What you see in the table are the formation energies of 9 crystals of space group F222, calculated with PBEsol using GPAW. The mean atomic mass is just the formula's atomic masses averaged, so it is not an output of the calculations.

| crystal | formation energy (eV/atom) | mean atomic mass (u) |
|---|---|---|
| ScNbSn4 | -0.3553 | 102.12 |
| Ta3SbSe16I2 | -0.3889 | 99.18 |
| HfSiGe | -0.5631 | 93.07 |
| HfTaSi4 | -0.5854 | 78.63 |
| SrYPd4C4 | 0.4445 | 65.03 |
| TiVGe4 | -0.3876 | 64.89 |
| NbWSi4 | -0.4652 | 64.85 |
| VMoSi4 | -0.5282 | 43.21 |
| ScVSi4 | -0.4735 | 34.71 |

Of all the crystals here, SrYPd4C4 has the highest formation energy, at 0.4445 eV/atom, and HfTaSi4 has the lowest, at -0.5854 eV/atom. Knowing the formation energy of a crystal here doesn't let you guess its mean atomic mass. There is no clear pattern between them. NbWSi4 (-0.4652 eV/atom) and ScVSi4 (-0.4735 eV/atom) are close in formation energy. In mean atomic mass they are clearly apart, at 64.85 u and 34.71 u. Averaged over the 5 crystals that contain silicon, the formation energy is -0.5231 eV/atom. Over the remaining crystals it is -0.1718 eV/atom.